### Values of volume per atom, density and minimum direct gap calculated for crystals of space group R3m that contain phosphorus

For 7 crystals of space group R3m that contain phosphorus, the volume per atom, density and minimum direct gap given below were calculated with PBEsol+D3 in SIESTA. The mean atomic mass is not a calculated result but follows directly from the chemical formula.

| crystal | mean atomic mass (u) | volume per atom (Å³) | density (g/cm³) | minimum direct gap (eV) |
|---|---|---|---|---|
| AlTlAsP | 84.3 | 24.74 | 5.660 | 0.3 |
| Al3In2As3P2 | 59.7 | 23.87 | 4.156 | 1.0 |
| Al2Ga3P5 | 41.8 | 20.27 | 3.425 | 1.8 |
| In5As2P3 | 81.7 | 26.50 | 5.119 | 0.2 |
| AgBiPCl | 95.8 | 22.42 | 7.098 | 1.3 |
| Al4SbAsP2 | 45.8 | 22.98 | 3.311 | 0.7 |
| AlInAsP | 61.9 | 23.98 | 4.287 | 1.4 |

No crystal in the table exceeds In5As2P3 in volume per atom, at 26.50 Å³, and none falls below Al2Ga3P5, at 20.27 Å³. Crystals with a larger minimum direct gap tend to have a smaller volume per atom. One departure from this trend concerns AlInAsP and Al4SbAsP2. Although the minimum direct gap of AlInAsP is larger (1.4 eV versus 0.7 eV), its volume per atom is larger (23.98 Å³ versus 22.98 Å³).